Crystals of space group Fm-3m: Debye temperature, volume per atom and density

The Debye temperature, volume per atom and density given here for 13 crystals of space group Fm-3m are computed values. They come from PET-OMAD-S calculations carried out with UPET 0.3.1. The mean atomic mass is not a calculated result. It follows directly from the chemical formula.

```
crystal,elastic Debye temperature (K),volume per atom (Å³),mean atomic mass (u),density (g/cm³)
Cs2InAgBr6,150.3,32.52,96.79,4.94
Rb2InAgBr6,159.6,32.00,87.30,4.53
K2InAgBr6,161.6,31.68,78.03,4.09
Sr6BiPN2,323.0,26.32,79.37,5.01
La6AlInN2,245.6,26.23,100.33,6.35
Mg6SiTe2C,337.8,20.97,44.11,3.49
Li6MgCl8,368.2,17.56,23.30,2.20
Pd6SnPb,282.2,16.07,120.55,12.46
VW3,331.1,15.04,150.62,16.63
CrMo3,411.9,14.36,84.96,9.82
Ba2ZnWO6,385.8,13.27,61.99,7.76
ZnWPb2O6,311.4,12.69,75.96,9.94
RbKW2O6,564.3,12.24,58.82,7.98
```

The Debye temperature of RbKW2O6 is the highest in this set, at 564.3 K. At the other end, Cs2InAgBr6 has a Debye temperature of 150.3 K. Crystals with a higher Debye temperature tend to have a smaller volume per atom. The trend is not strict. The trend does not hold for Li6MgCl8 and ZnWPb2O6. Li6MgCl8 has a higher Debye temperature than ZnWPb2O6 (368.2 K and 311.4 K). Its volume per atom of 17.56 Å³ is still larger than the 12.69 Å³ of ZnWPb2O6.